## Table of density of states near the Fermi level and surface energy for films with (010) faces

The table lists the density of states near the Fermi level and surface energy of 9 films with (010) faces, calculated with PBEsol in VASP.

| crystal | crystal structure | film | DOS within 0.2 eV of the Fermi level (states/eV per atom) | surface energy (J/m²) |
|---|---|---|---|---|
| WMo2(010) | C2/m | 8.9 Å | 0.875 | 3.28 |
| VCo2NiSi2(010) | P2_1/m | 5.3 Å | 1.012 | 2.71 |
| TiAl2CoNi2(010) | Amm2 | 8.3 Å | 0.582 | 1.86 |
| HfTiNbN3(010) | Imm2 | 8.7 Å | 0.433 | 1.63 |
| Au3Pt(010) | C2/m | 8.5 Å | 0.481 | 1.49 |
| NaLiTi2O4(010) | C2/m | 7.3 Å | 0.302 | 1.36 |
| TaAsO(010) | P2_1/c | 11.3 Å | 0.322 | 1.00 |
| SrAl2Ga2(010) | Imm2 | 4.5 Å | 0.605 | 0.90 |
| BaSr(010) | Cmmm | 13.4 Å | 1.188 | 0.39 |

For the crystals listed, the surface energy shows no clear dependence on the density of states near the Fermi level. The surface energy is highest for WMo2(010), with 3.28 J/m², and lowest for BaSr(010), with 0.39 J/m².